We calculated longitudinal speed of sound and Poisson's ratio for 18 crystals of space group Amm2 that contain iridium with PET-OMat-S in UPET 0.3.1, and the results are collected in the table below.

| crystal | longitudinal speed of sound (km/s) | Poisson's ratio |
|---|---|---|
| IrMoO5 | 6.611 | 0.307 |
| Co5IrWMo | 5.742 | 0.277 |
| IrRu5WMo | 5.726 | 0.285 |
| NbCo4Ir2W | 5.598 | 0.275 |
| Co4Ir2WMo | 5.579 | 0.276 |
| TiCo4Ir2W | 5.524 | 0.272 |
| Ni3Pd2IrSi3 | 5.442 | 0.342 |
| Ni5IrWMo | 5.411 | 0.326 |
| Co3Ir3W2 | 5.408 | 0.276 |
| TaCo4Ir2W | 5.401 | 0.273 |
| YIrC2 | 5.376 | 0.309 |
| Ni3PdIr2Si3 | 5.335 | 0.338 |
| PtIrRuMo3 | 5.321 | 0.314 |
| NiPtIr2Si4 | 5.054 | 0.343 |
| ZrNbIr2 | 4.781 | 0.341 |
| Pd5IrSi2Ge | 4.666 | 0.372 |
| Th2LaCd3Ir3 | 3.495 | 0.371 |
| ThLa2Cd3Ir3 | 3.462 | 0.357 |

The highest longitudinal speed of sound in the table belongs to IrMoO5, at 6.611 km/s, and the lowest to ThLa2Cd3Ir3, at 3.462 km/s. Sorting by Poisson's ratio mostly sorts by longitudinal speed of sound in reverse: crystals with a higher Poisson's ratio generally show a lower longitudinal speed of sound. IrMoO5 goes against this: its Poisson's ratio is higher than that of TaCo4Ir2W (0.307 against 0.273), yet its longitudinal speed of sound is higher (6.611 km/s against 5.401 km/s).

These results say nothing about whether each crystal can be made. A few of them exist only on paper.